**Band gaps of crystals that contain germanium**

Calculated values of band gaps for 18 crystals that contain germanium follow. Method: GLLB-SC, program: GPAW 26.7.0. The crystal structures had been relaxed with rev-vdW-DF2 before these calculations. Mean atomic mass comes from the formula, not from the calculations.

| crystal | structure | band gap (eV) | mean atomic mass (u) |
|---|---|---|---|
| GeSnO2 | P4mm | 1.43 | 55.83 |
| GeSiC2 | Pmm2 | 3.15 | 31.18 |
| GeF2 | fluorite | 6.18 | 36.88 |
| Ge2SbAsTe5 | P3m1 | 0.32 | 108.88 |
| Ge2BiSb3Te8 | Pm | 0.43 | 124.31 |
| Ge3SnAsS2Cl | Pm | 0.88 | 63.89 |
| GeBi2Sb2Se7 | P-3m1 | 0.43 | 107.24 |
| GeSnS2 | Pmc2_1 | 1.47 | 63.86 |
| ZnGeSeS | P-6m2 | 1.21 | 62.26 |
| GeBi2Sb2S7 | P-3m1 | 0.97 | 79.88 |
| GeSnBi2Sb2Te8 | C2/m | 0.50 | 133.83 |
| Ge4Te3S | Pm | 0.52 | 88.17 |
| Ge8Te3SeS4 | Cm | 0.80 | 73.19 |
| Ge4Se3S | Cc | 1.37 | 69.94 |
| GeTe | Ibam | 0.31 | 100.11 |
| GeF2 | P2_12_12_1 | 6.35 | 36.88 |
| Ge2TeS | Pmn2_1 | 0.67 | 76.23 |
| Ge2NCl | Pmn2_1 | 1.34 | 48.68 |

GeF2 (P2_12_12_1) has the largest band gap in the table, 6.35 eV, and GeTe the smallest, 0.31 eV. The mean atomic mass and the band gap tend to move in opposite directions across the table.

Counterexample: GeSnBi2Sb2Te8, mean atomic mass 133.83 u, band gap 0.50 eV, against GeTe, mean atomic mass 100.11 u, band gap 0.31 eV. The mean atomic mass is higher for GeSnBi2Sb2Te8, the band gap larger. GeSnS2 and Ge2NCl also go against the tendency. The mean atomic mass of GeSnS2 is higher, 63.86 u compared with 48.68 u, while the band gap of GeSnS2 is larger, 1.47 eV compared with 1.34 eV for Ge2NCl. 7 entries contain tellurium. Their band gap averages 0.51 eV, compared with 2.25 eV for the others.